## Screening of point defects in crystals that contain ruthenium: density of states near the Fermi level and defect formation energy

The 9 point defects in crystals that contain ruthenium considered here were each calculated with PBEsol, using Quantum ESPRESSO, and their density of states near the Fermi level and defect formation energy are collected in the table.

```
crystal     crystal structure                                                                         defect  DOS within 0.4 eV of the Fermi level (states/eV per atom)  defect formation energy (eV)
RuMo                  WC type  Ru-on-Mo antisite, +1.6% biaxial strain in the (0001) plane, cell of 36 atoms                                                       0.98                        -0.576
BaRu2As2               I4/mmm                                            Ru-on-As antisite, cell of 25 atoms                                                       0.72                         4.216
Ir6Ru                    C2/m                          Ir vacancy (next to 10 Ir and 2 Ru), cell of 27 atoms                                                       0.95                         2.209
BaSrRu2O6                Amm2                                               O interstitial, cell of 31 atoms                                                       0.56                         1.199
Al4CuRu                  I422                                            Ru-on-Cu antisite, cell of 24 atoms                                                       0.49                        -0.147
TiNbRu2O8                Cmm2                                     Ru vacancy (site 2 of 2), cell of 23 atoms                                                       0.50                         3.130
TiTaRu2                P4/mmm                                            Ru-on-Ta antisite, cell of 32 atoms                                                       0.57                         0.323
Ru                        fcc                                                   Ru vacancy, cell of 26 atoms                                                       1.05                         2.782
Ba3CaRu2O9              P-3m1                                                   Ru vacancy, cell of 29 atoms                                                       0.63                         7.742
```

No consistent tendency in the density of states near the Fermi level can be read from the defect formation energy for this set of crystals. The Ru vacancy in Ru shows the highest density of states near the Fermi level in the set, 1.05 states/eV per atom, while the lowest density of states near the Fermi level, 0.49 states/eV per atom, is found for the Ru-on-Cu antisite in Al4CuRu. The 3 crystals that contain oxygen have a mean density of states near the Fermi level of 0.56 states/eV per atom, compared with 0.79 states/eV per atom for the remaining ones.